Density and lattice parameter a for a set of crystals of space group P422 that contain oxygen

The density and lattice parameter a in the following table are calculated values. They were obtained with MACE-MPA-0 in MACE 0.3.16 for 7 crystals of space group P422 that contain oxygen. The mean atomic mass in the table is not a result of the calculations. It follows directly from the chemical formula.

| crystal | mean atomic mass (u) | density (g/cm³) | a (Å) |
|---|---|---|---|
| HfTi2GeO8 | 40 | 6.568 | 4.971 |
| HfTi2VO8 | 38 | 6.238 | 4.976 |
| HfTi2NbO8 | 41 | 6.516 | 5.074 |
| HfNbGe2O8 | 45 | 7.349 | 5.080 |
| HfTi2MoO8 | 42 | 6.498 | 5.081 |
| ZrHfTi2O8 | 41 | 6.345 | 5.120 |
| ZrHfNb2O8 | 49 | 7.165 | 5.148 |

- The largest lattice parameter a in the table belongs to ZrHfNb2O8 and the smallest lattice parameter a to HfTi2GeO8.
- On the whole, the lattice parameter a rises with the mean atomic mass: where the mean atomic mass is higher, the lattice parameter a is mostly larger too.
- Not every pair fits. Take HfNbGe2O8 (mean atomic mass 45 u, lattice parameter a 5.080 Å) and ZrHfTi2O8 (mean atomic mass 41 u, lattice parameter a 5.120 Å): HfNbGe2O8 has the higher mean atomic mass, yet its lattice parameter a is smaller.
- Among the crystals in the table, 3 contain niobium. Their mean lattice parameter a is 5.101 Å, compared with 5.037 Å for all others.